### Table of density, mean nearest-neighbour distance and effective hole mass for crystals that contain tellurium

The table below lists the density, mean nearest-neighbour distance and effective hole mass of 9 crystals that contain tellurium, which I calculated with PBE in VASP.

| crystal | structure | density (g/cm³) | mean nearest-neighbour distance (Å) | hole mass (mₑ) |
|---|---|---|---|---|
| Ge8Sn4Te8SeS3 | P3m1 | 5.6 | 2.8144 | 0.163 |
| Mg7Te2Se2S3 | Imm2 | 3.0 | 2.5490 | 0.608 |
| Mg5Te3Se2 | R3m | 3.5 | 2.6821 | 0.505 |
| MgZnCdHgTe4 | I-4 | 5.5 | 2.7506 | 0.160 |
| Mg2Cd2TeSe3 | P3m1 | 4.4 | 2.6505 | 0.419 |
| MgZn3Te4 | Cm | 4.9 | 2.6944 | 0.258 |
| Cd6TeSe4S | Cm | 5.3 | 2.6601 | 0.185 |
| MgBeCd2Te4 | Cm | 5.0 | 2.6529 | 0.257 |
| Sc3BiTe4Se2 | Pm | 5.3 | 2.7995 | 0.368 |

The density and the mean nearest-neighbour distance mostly rise together in this table: a higher density usually goes with a larger mean nearest-neighbour distance. For Cd6TeSe4S and MgZn3Te4, the trend is reversed: Cd6TeSe4S has the higher density of the two (5.3 g/cm³ and 4.9 g/cm³), but the mean nearest-neighbour distance of Cd6TeSe4S (2.6601 Å) is smaller than that of MgZn3Te4 (2.6944 Å). The mean nearest-neighbour distance ranges from 2.5490 Å for Mg7Te2Se2S3 to 2.8144 Å for Ge8Sn4Te8SeS3.

As is usual for PBE, the volumes are likely slightly too large and the densities correspondingly slightly too low.